### Table of distance to the site's neighbours, gap between filled and empty levels and substitution energy for calcium-doped crystals

The table below gives calculated distance to the site's neighbours, gap between filled and empty levels and substitution energy for 21 calcium-doped crystals, obtained with PBEsol as implemented in the unnamed plane-wave code.

```
crystal    crystal structure                                                               defect  mean distance to neighbours (Å)  gap between filled and empty levels (eV)  substitution energy (eV)
MgSnAsP           I2_12_12_1                                           Ca-doped, cell of 40 atoms                            2.780                                     0.874                      -0.4
KMgP                    Cmme  Ca-doped, −4.5% biaxial strain in the (110) plane, cell of 24 atoms                            3.420                                     0.000                       0.6
BaTiO3                   R3m                                           Ca-doped, cell of 45 atoms                            2.781                                     2.303                       0.3
YScGaN3                 P3m1                                           Ca-doped, cell of 24 atoms                            2.360                                     0.000                       3.2
BaO                NiAs type                                           Ca-doped, cell of 36 atoms                            2.521                                     2.458                      -0.1
MgO2                    Pa-3                                           Ca-doped, cell of 48 atoms                            2.274                                     3.895                      -0.3
SrCl2               fluorite                                           Ca-doped, cell of 48 atoms                            2.914                                     5.200                       0.5
InSb             zinc blende                                           Ca-doped, cell of 32 atoms                            3.001                                     0.000                      -0.2
CdS                rock salt                                           Ca-doped, cell of 32 atoms                            2.773                                     0.101                      -3.3
ZrO2                P4_2/nmc                                           Ca-doped, cell of 48 atoms                            2.277                                     0.000                       6.5
Cu2ZnSnS4              I-42m                                           Ca-doped, cell of 32 atoms                            2.619                                     0.000                      -1.5
SrLu2O4                 Cmcm                                           Ca-doped, cell of 28 atoms                            2.483                                     2.849                      -0.2
Ga2O3                   C2/m                                           Ca-doped, cell of 30 atoms                            2.128                                     0.000                       0.9
MgSe                wurtzite                                           Ca-doped, cell of 36 atoms                            2.776                                     2.510                      -0.9
ScTlS2              P6_3/mmc                                           Ca-doped, cell of 32 atoms                            2.931                                     0.000                      -2.1
Sr3V2O8                 R-3m                                           Ca-doped, cell of 52 atoms                            2.466                                     3.640                       0.4
ZnS                   P6_3mc                                           Ca-doped, cell of 32 atoms                            2.587                                     2.050                      -1.4
SrSiO3      cubic perovskite                                           Ca-doped, cell of 40 atoms                            2.549                                     3.081                      -0.3
LiLa2FeO6                R-3                                           Ca-doped, cell of 40 atoms                            2.603                                     0.000                       3.7
NiO                     R-3m                                           Ca-doped, cell of 28 atoms                            2.238                                     0.587                      -4.6
ScNbO4                  P2/c                                           Ca-doped, cell of 24 atoms                            2.283                                     0.000                       3.8
```

The gap between filled and empty levels of a crystal here gives little indication of its substitution energy. The values of substitution energy span from -4.6 eV (Ca-doped NiO) up to 6.5 eV (Ca-doped ZrO2). Of the crystals in the table, 4 contain sulfur. Their mean substitution energy is -2.1 eV, whereas the others average 0.8 eV.

Defect energies are given for neutral defects, with atoms exchanged with the pure elements.